### Calculated densities of states near the Fermi level of crystals that contain rhenium

The following 8 crystals that contain rhenium were calculated with LDA in Quantum ESPRESSO, and the table gives their densities of states near the Fermi level. Structures were taken from a prior relaxation with PBE+D3(BJ). The mean atomic mass requires no calculation beyond the formula of each crystal.

| crystal | structure | mean atomic mass (u) | DOS within 0.2 eV of the Fermi level (states/eV per atom) |
|---|---|---|---|
| NbReSeS3 | P3m1 | 75.7 | 0.75 |
| ReTeS | P-3m1 | 115.3 | 0.67 |
| ReSeS | P-3m1 | 99.1 | 0.63 |
| ReWTeSe3 | P3m1 | 122.4 | 0.59 |
| ReWS4 | P-6m2 | 83.0 | 0.59 |
| ReMoTeS3 | P3m1 | 84.3 | 0.50 |
| ReMo2S6 | Cm | 63.4 | 0.47 |
| ReWTeS3 | P3m1 | 99.0 | 0.47 |

ReSeS and ReWTeS3 have nearly the same mean atomic mass (99.1 u and 99.0 u) but clearly different densities of states near the Fermi level (0.63 states/eV per atom and 0.47 states/eV per atom). Within this set, the density of states near the Fermi level does not follow the mean atomic mass in any evident way. The mean density of states near the Fermi level is 0.66 states/eV per atom over the 3 crystals that contain selenium and 0.54 states/eV per atom over all other entries.